PBE+D3(BJ) calculations in VASP gave the volume per atom and density listed here for 14 crystals that contain tin. Unlike the other columns, the mean atomic mass is fixed by the formula.

| crystal | structure | volume per atom (Å³) | density (g/cm³) | mean atomic mass (u) |
|---|---|---|---|---|
| TiSn3S8 | Pm | 21.66 | 4.219 | 55.0 |
| ZrSnN2Cl2 | Pmm2 | 19.61 | 4.360 | 51.5 |
| Mg2SnO4 | spinel | 11.37 | 4.828 | 33.0 |
| SiSn3Se6S2 | P-3m1 | 23.63 | 5.400 | 76.8 |
| Mo3SnSe3S5 | P3m1 | 19.26 | 5.776 | 67.0 |
| TiSn2Se6 | P-3m1 | 24.00 | 5.835 | 84.3 |
| CuSn3O4 | Fmm2 | 17.01 | 5.903 | 60.5 |
| SnP | rock salt | 20.97 | 5.926 | 74.8 |
| TaWSn2S8 | P3m1 | 19.92 | 5.965 | 71.6 |
| SnSe2 | Pa-3 | 24.98 | 6.130 | 92.2 |
| TaSnSe2S2 | Pm | 23.13 | 6.242 | 87.0 |
| ZrTiSn2Te8 | P2/m | 29.55 | 6.543 | 116.4 |
| W2Sn2Se7S | P3m1 | 21.80 | 7.554 | 99.2 |
| BaHg2SnO5 | P3m1 | 14.96 | 9.095 | 81.9 |

Broadly, mean atomic mass and volume per atom rise together, so a higher mean atomic mass usually means a larger volume per atom. The trend fails for BaHg2SnO5 against TiSn3S8. With the higher mean atomic mass (81.9 u against 55.0 u), BaHg2SnO5 has the smaller volume per atom (14.96 Å³ against 21.66 Å³). At the extremes of volume per atom stand ZrTiSn2Te8 with 29.55 Å³ and Mg2SnO4 with 11.37 Å³.